The elastic constant C44 and minimum optical phonon frequency of 9 crystals that contain selenium were calculated with PET-OMat-S, using UPET 0.3.1, and are collected in the table. The mean atomic mass column is obtained from the formula, not from the calculations.

| crystal | structure | C44 (GPa) | mean atomic mass (u) | min. optical phonon at Γ (cm⁻¹) |
|---|---|---|---|---|
| ScZnAsSe | R3m | 9 | 66.1 | 38.56 |
| ZnPb2Te2Se | P-3m1 | 9 | 135.7 | −30.95 |
| Y2Se2S | P-6m2 | 10 | 73.6 | 34.87 |
| LiAlSe2 | R3m | 11 | 48.0 | 59.28 |
| AuSnTeSe | R3m | 12 | 130.6 | 64.14 |
| SrCd3Se4 | Pm-3m | 22 | 92.6 | 28.23 |
| Mg3Se2S | I-4m2 | 23 | 43.8 | 69.61 |
| Zn2CdSe2S | I-4m2 | 32 | 72.2 | 49.51 |
| In2SeN | R-3m | 37 | 80.7 | 86.65 |

On the whole, the elastic constant C44 is higher where the minimum optical phonon frequency is higher. The tendency does not hold for ScZnAsSe and SrCd3Se4. Although ScZnAsSe has the higher minimum optical phonon frequency of the two (38.56 cm⁻¹, 28.23 cm⁻¹), its elastic constant C44 of 9 GPa is lower than the 22 GPa of SrCd3Se4. Likewise, AuSnTeSe and Zn2CdSe2S do not follow the pattern. AuSnTeSe has the higher minimum optical phonon frequency, 64.14 cm⁻¹ against 49.51 cm⁻¹. Its elastic constant C44, however, is lower than the one obtained for Zn2CdSe2S: 12 GPa compared with 32 GPa. Negative values in the phonon table are to be read as imaginary frequencies. Their presence shows that the structure, as given, is unstable.